The following table contains calculated values of the densities for 14 crystals of space group P6_3/mmc. The calculations were performed in the unnamed code with r2SCAN+rVV10. It should be kept in mind that the mean atomic mass follows from the composition and was not calculated.

```
crystal    mean atomic mass (u)  density (g/cm³)
VTe2                     102.05              6.5
VSe2                      69.63              5.6
Rh                       102.91             12.6
Zn2AlInO5                 39.17              5.8
V2InN                     57.68              7.4
BiI                      167.94              6.0
VS2                       38.35              3.6
Ru3W                     121.76             14.5
MoSe2                     84.63              6.8
Al3Co                     34.97              4.2
Ti3Ga                     53.33              5.5
Pd                       106.42             12.0
Ta2Al3Ir                 105.84             11.6
ScAuO2                    68.48              8.3
```

In general, crystals with a higher density also have a higher mean atomic mass, although the relation is not strict. This does not hold for Rh and BiI. The density is 12.6 g/cm³ for Rh and 6.0 g/cm³ for BiI, whereas the mean atomic mass is 102.91 u for Rh and 167.94 u for BiI, so that the mean atomic mass of Rh is lower. The lower density of BiI relative to Rh, despite its heavier atoms, is explained by volume. Each atom of BiI occupies 46.2 Å³, compared with 13.6 Å³ in Rh. Going down the group for the one changing element, the density increases consistently: VS2 3.6 g/cm³, VSe2 5.6 g/cm³, VTe2 6.5 g/cm³. The density ranges from 3.6 g/cm³ for VS2 to 14.5 g/cm³ for Ru3W.